### Calculated change in volume per atom and distance to the site's neighbours of antimony-doped crystals

I calculated the change in volume per atom and distance to the site's neighbours of 6 antimony-doped crystals with SevenNet-0, using SevenNet 0.13.0, and the values are collected below.

```
crystal    crystal structure                      defect  change in volume (%)  mean distance to neighbours (Å)
Ge3N4                  I-43d  Sb-doped, cell of 28 atoms                 2.745                             2.06
BaAg2SnS4               I222  Sb-doped, cell of 32 atoms                 0.327                             2.49
Cd3TeSe2              Cmc2_1  Sb-doped, cell of 36 atoms                 1.264                             2.76
InMo3Se3              P6_3/m  Sb-doped, cell of 28 atoms                 1.334                             2.84
Li5GaTeN2             P4/mmm  Sb-doped, cell of 36 atoms                -0.932                             2.89
Mg2Si           antifluorite  Sb-doped, cell of 48 atoms                 1.381                             2.93
```

The distance to the site's neighbours and the change in volume per atom do not appear to be related in any clear way here. Of all entries, Sb-doped Ge3N4 shows the largest change in volume per atom, at 2.745 %, while the smallest change in volume per atom belongs to Sb-doped Li5GaTeN2, at -0.932 %.